Crystals that contain gallium: band gaps

For 17 crystals that contain gallium, the band gaps were calculated with rSCAN in GPAW 26.7.0 and are given in the table. All structures had been relaxed with PBE before the values were calculated. Values of the mean atomic mass derive from the formula rather than from the calculations.

| crystal | band gap (eV) | mean atomic mass (u) |
|---|---|---|
| Al3Ga2BN6 (P3m1) | 3.343 | 26 |
| Ga2O3 (R-3c) | 2.966 | 37 |
| ScGaN2 (P3m1) | 2.498 | 36 |
| Al2GaAs2P (Imm2) | 1.823 | 51 |
| AlGa3In2AsP5 (P1) | 1.569 | 58 |
| ScGa2InN4 (P3m1) | 1.409 | 44 |
| AlGa2As3 (Imm2) | 1.107 | 65 |
| GaAgO2 (P6_3/mmc) | 0.944 | 52 |
| MgGa2SiO6 (P-6m2) | 0.892 | 29 |
| GaTlTeSe (C2) | 0.316 | 120 |
| AlGa3Sb4 (P3m1) | 0.275 | 90 |
| Ga3SbP2 (P3m1) | 0.000 | 65 |
| GaAs (NiAs type) | 0.000 | 72 |
| AlGaSbAs (R3m) | 0.000 | 73 |
| AlGa (R-3m) | 0.000 | 48 |
| GaNi6Bi (Pmm2) | 0.000 | 79 |
| GaIn2As3 (Cm) | 0.000 | 87 |

A mean band gap of 2.417 eV is found for the 3 crystals that contain nitrogen, compared with 0.707 eV for the rest. Where the band gap is larger, the mean atomic mass is usually lower. Al2GaAs2P does not follow this tendency. Compared with MgGa2SiO6, it has the larger band gap (1.823 eV against 0.892 eV), but the higher mean atomic mass (51 u against 29 u).